## Band gap, ionisation energy, electron affinity and mean nearest-neighbour distance for a set of sheets that contain gallium

I calculated band gap, ionisation energy, electron affinity and mean nearest-neighbour distance for 16 sheets that contain gallium with PBE, using VASP. The results are collected in the table below.

```
crystal,band gap (eV),ionisation energy (eV),electron affinity (eV),mean nearest-neighbour distance (Å)
GaSb3Te4Se2,0.58,4.89,4.3,2.767
GaGeTe,0.73,5.02,4.3,2.546
GaBiTe2Se,0.99,5.37,4.4,2.639
Ga2In2TeS3,1.09,5.51,4.4,2.476
GaP,1.21,5.33,4.1,2.262
GaI3,1.42,6.19,4.8,2.820
CrGaBr6,1.69,6.59,4.9,2.524
Al4Ga2Se3S3,2.10,5.95,3.9,2.367
Ga3SeS2,2.14,5.91,3.8,2.381
Ga2NCl,2.15,5.72,3.6,2.004
GaN,2.16,5.30,3.1,1.854
Ga3AlN4,2.42,5.30,2.9,1.828
GaAlN2,2.62,5.30,2.7,1.816
GaAl3N4,2.78,5.30,2.5,1.811
LiGaCl4,3.34,7.84,4.5,2.398
GaCl3,3.89,7.99,4.1,2.399
```

Of all the crystals, CrGaBr6 has the largest electron affinity, at 4.9 eV, and GaAl3N4 has the smallest, at 2.5 eV. The mean nearest-neighbour distance and the electron affinity tend to rise together: a larger mean nearest-neighbour distance usually comes with a larger electron affinity.

An exception is GaSb3Te4Se2: its mean nearest-neighbour distance (2.767 Å) is larger than that of LiGaCl4 (2.398 Å), yet its electron affinity (4.3 eV) is smaller than that of LiGaCl4 (4.5 eV). The 5 crystals that contain nitrogen have a mean electron affinity of 3.0 eV. The others have a mean of 4.3 eV.